The lattice parameter a and formation energy of crystals of space group P-62m that contain arsenic

The table lists the lattice parameter a and formation energy of 8 crystals of space group P-62m that contain arsenic, calculated with PBE in the unnamed plane-wave code. The mean atomic mass in the table is fixed by the formula of each crystal, so no calculation is needed for it.

| crystal | a (Å) | mean atomic mass (u) | formation energy (eV/atom) |
|---|---|---|---|
| Mn2As | 6.375 | 61.60 | -0.1575 |
| Mn3Co3Sb2As | 6.418 | 73.34 | -0.0136 |
| CaInAs | 7.947 | 76.61 | -0.5709 |
| FeReAs | 5.914 | 105.66 | 0.1538 |
| CrFeAs | 6.054 | 60.92 | -0.0863 |
| CaAgAs | 7.252 | 74.29 | -0.7921 |
| CrPtAs | 6.756 | 107.33 | -0.1192 |
| CaLiAs | 7.167 | 40.65 | -1.0648 |

The formation energy mostly runs against the lattice parameter a: crystals with a larger lattice parameter a generally show a lower formation energy. Not every pair follows the tendency. CaInAs has the larger lattice parameter a (7.947 Å, compared with 7.167 Å for CaLiAs), yet its formation energy is higher (-0.5709 eV/atom, compared with -1.0648 eV/atom).